The following table contains the Poisson's ratio, birefringence and transverse speed of sound of 12 crystals of three elements. These values were obtained by calculation with PBEsol, run in the unnamed code.

<table>
<tr><th>crystal</th><th>Poisson's ratio</th><th>birefringence, extraordinary less ordinary index</th><th>transverse speed of sound (km/s)</th></tr>
<tr><td>MgBe7C4 (P-43m)</td><td>0.1839</td><td>0.000</td><td>7.650</td></tr>
<tr><td>Al4GaN5 (R3m)</td><td>0.2560</td><td>−0.003</td><td>5.474</td></tr>
<tr><td>ScGaO3 (R3c)</td><td>0.3179</td><td>−0.052</td><td>3.902</td></tr>
<tr><td>AlInO3 (R32)</td><td>0.3059</td><td>−0.077</td><td>3.876</td></tr>
<tr><td>ScInO3 (R32)</td><td>0.3256</td><td>−0.082</td><td>3.511</td></tr>
<tr><td>BaSr5O6 (P-62m)</td><td>0.2836</td><td>0.049</td><td>2.835</td></tr>
<tr><td>ZrZnO3 (R-3)</td><td>0.3913</td><td>−0.155</td><td>2.568</td></tr>
<tr><td>TaCu3S4 (P-43m)</td><td>0.2432</td><td>0.000</td><td>2.324</td></tr>
<tr><td>SrPb2F6 (P-3m1)</td><td>0.3399</td><td>−0.020</td><td>1.987</td></tr>
<tr><td>CsRb3F4 (Pm-3m)</td><td>0.2958</td><td>0.000</td><td>1.782</td></tr>
<tr><td>Cs3KF4 (Pm-3m)</td><td>0.3089</td><td>0.000</td><td>1.647</td></tr>
<tr><td>Cs3RbF4 (Pm-3m)</td><td>0.3106</td><td>0.000</td><td>1.574</td></tr>
</table>

The highest birefringence in the table was that of BaSr5O6 (0.049), and the lowest was that of ZrZnO3 (-0.155). Crystals with a higher birefringence tended to have a lower Poisson's ratio.

This tendency did not hold for BaSr5O6 and MgBe7C4. Although BaSr5O6 had the higher birefringence (0.049 against 0.000), its Poisson's ratio of 0.2836 was higher than the 0.1839 of MgBe7C4. Averaged over the 5 crystals that contain oxygen, the birefringence was -0.063, and over the remaining ones -0.003.